Crystals of two elements and their Young's modulus, volume per atom and Debye temperature

For 13 crystals of two elements, we calculated the Young's modulus, volume per atom and Debye temperature with PET-OMAD-S as implemented in UPET.

| crystal | structure | Young's modulus (GPa) | volume per atom (Å³) | elastic Debye temperature (K) |
|---|---|---|---|---|
| CaSn | Cmcm | 56.1 | 29.3 | 239 |
| ZnTe | wurtzite | 60.1 | 28.0 | 221 |
| InAs | rock salt | 69.8 | 22.6 | 229 |
| Li2Cd5 | P4/mbm | 33.0 | 19.9 | 164 |
| LuAu2 | I4/mmm | 111.3 | 19.4 | 200 |
| MgAl2 | cubic Laves | 43.2 | 18.6 | 328 |
| ZrPd3 | Cu3Au type | 219.7 | 15.6 | 371 |
| Sn3N4 | I-43d | 110.2 | 14.7 | 342 |
| WO3 | ReO3 type | 318.3 | 13.8 | 585 |
| NiCu3 | Cu3Au type | 154.6 | 11.0 | 372 |
| NbN | rock salt | 434.6 | 10.5 | 676 |
| Li3N | P6_3/mmc | 123.7 | 8.4 | 883 |
| CO2 | P4_32_12 | 311.7 | 7.5 | 1096 |

The largest volume per atom in the table belongs to CaSn, at 29.3 Å³, and the smallest volume per atom to CO2, at 7.5 Å³. There is a tendency for the Debye temperature to be lower where the volume per atom is larger.

A departure from this pattern appears for CaSn and Li2Cd5. The volume per atom is larger for CaSn (29.3 Å³) than for Li2Cd5 (19.9 Å³), yet the Debye temperature is higher for CaSn (239 K) than for Li2Cd5 (164 K). InAs and LuAu2 likewise run against the tendency. With 22.6 Å³, InAs has a larger volume per atom than LuAu2, which has 19.4 Å³. Nevertheless, the Debye temperature of InAs is higher: 229 K versus 200 K. For the 3 crystals that contain nitrogen, the mean volume per atom is 11.2 Å³. The remaining crystals average 18.6 Å³.